Here 13 single layers are set side by side by their minimum direct gap, in-plane Young's modulus and mean nearest-neighbour distance. Every value was computed with r2SCAN using VASP.

\begin{tabular}{lrrr}
\hline
crystal & minimum direct gap (eV) & in-plane Young's modulus (N/m) & mean nearest-neighbour distance (Å) \\
\hline
CaCl2 & 6.681 & 25.67 & 2.752 \\
CdF2 & 4.572 & 41.20 & 2.256 \\
Mg2IBr3 & 4.229 & 23.53 & 2.660 \\
CaSnI2F2 & 2.897 & 54.43 & 2.711 \\
CdSnO2 & 2.533 & 20.99 & 2.202 \\
ZrHfP2Cl2 & 2.411 & 60.02 & 2.563 \\
SbTeCl & 2.206 & 33.16 & 2.909 \\
BiTeCl & 2.189 & 30.61 & 2.975 \\
HfSe2 & 1.837 & 74.54 & 2.670 \\
SnBi2Te4 & 1.063 & 77.56 & 3.107 \\
GeSb2Te2Se2 & 0.916 & 84.39 & 2.860 \\
TaAsSe4 & 0.735 & 46.46 & 2.511 \\
BSb & 0.452 & 92.83 & 2.148 \\
\hline
\end{tabular}

Of all the crystals listed, CaCl2 has the largest minimum direct gap, namely 6.681 eV, and BSb the smallest, namely 0.452 eV. Broadly speaking, a higher in-plane Young's modulus goes hand in hand with a smaller minimum direct gap in this table. The trend does not always hold. CaSnI2F2 has a higher in-plane Young's modulus than BiTeCl (54.43 N/m against 30.61 N/m), yet its minimum direct gap is larger: 2.897 eV compared with 2.189 eV. The 3 crystals in the table that contain selenium have a mean minimum direct gap of 1.163 eV, compared with 2.923 eV for the rest.